Results for crystals that contain chromium: net spin moments per atom

The following table contains calculated net spin moments per atom for 10 crystals that contain chromium. The calculations were done with revPBE in FLEUR MaX-R8.1. I took the geometries from a prior relaxation with PBE. Unlike the other columns, the mean atomic mass was not calculated but obtained from the formula.

<table>
<tr><th>crystal</th><th>net moment per atom (μB)</th><th>mean atomic mass (u)</th></tr>
<tr><td>CrIr3 (Cu3Au type)</td><td>0.302</td><td>157.2</td></tr>
<tr><td>CrSb (P6_3/mmc)</td><td>1.530</td><td>86.9</td></tr>
<tr><td>CrSb (NiAs type)</td><td>1.412</td><td>86.9</td></tr>
<tr><td>Cr3Fe3Sn2 (P-6m2)</td><td>0.893</td><td>70.1</td></tr>
<tr><td>LiCrAsI (P3m1)</td><td>0.750</td><td>65.2</td></tr>
<tr><td>LiCrAsBr (P3m1)</td><td>0.750</td><td>53.4</td></tr>
<tr><td>Cr2FeO4 (spinel)</td><td>0.286</td><td>32.0</td></tr>
<tr><td>MnCr2O4 (spinel)</td><td>0.143</td><td>31.8</td></tr>
<tr><td>TiCrCN (P4/mmm)</td><td>0.601</td><td>31.5</td></tr>
<tr><td>TiCrC2 (Fd-3m)</td><td>0.235</td><td>31.0</td></tr>
</table>

As a rule, though with some exceptions, I find a higher mean atomic mass for crystals whose net spin moment per atom is larger. The tendency does not hold for Cr3Fe3Sn2 and CrIr3. The net spin moment per atom of Cr3Fe3Sn2 is larger (0.893 μB, against 0.302 μB for CrIr3). Its mean atomic mass is lower (70.1 u, against 157.2 u). In this set, the net spin moment per atom is largest for CrSb (P6_3/mmc) and smallest for MnCr2O4.